For 11 crystals that contain manganese, the net spin moment per atom outside the frozen 4f shells, formation energy and volume per atom given below were calculated with PBE, using VASP 6.6.1. Values of the mean atomic mass were not calculated but follow from the composition stated in the formula.

```
crystal,"net moment per atom, without frozen 4f (μB)",mean atomic mass (u),formation energy (eV/atom),volume per atom (Å³)
Tb2MnGe2 (C2/m),0.0,103.61,-0.680,21.00
Pr4Mn2As5 (P-3m1),0.0,95.28,-1.109,25.02
PrMn6In2Sn4 (P6/mmm),0.0,90.39,-0.016,18.65
Dy2MnZn2Ge6 (Cmcm),0.0,86.04,-0.376,18.80
Tm2MnC2 (P4/mbm),0.6,83.36,-0.002,13.83
Er2MnS4 (P2_1),0.0,73.96,-1.893,21.06
Nd2Mn12As7 (P-3),1.4,70.10,-0.315,15.29
SmMnCo3B (P6/mmm),0.0,65.48,-0.262,12.83
SmMn4Co8 (I4/mmm),1.1,64.74,0.030,12.31
Er2MnB4 (Ibam),0.4,61.81,0.029,14.95
Nd2Mn12P7 (P-3),0.9,55.45,-0.613,13.20
```

The highest and lowest values of the formation energy are those of SmMn4Co8 (0.030 eV/atom) and Er2MnS4 (−1.893 eV/atom). The volume per atom tends to fall as the formation energy rises across the table. Contrary to this tendency, the volume per atom of PrMn6In2Sn4 (18.65 Å³) is larger than that of Nd2Mn12P7 (13.20 Å³), even though the formation energy of PrMn6In2Sn4 (−0.016 eV/atom) is higher than that of Nd2Mn12P7 (−0.613 eV/atom). As a rule, PBE slightly overestimates volumes and therefore slightly underestimates densities. Some of the crystals considered exist only on paper, and calculations of this type do not show whether all of them can be produced.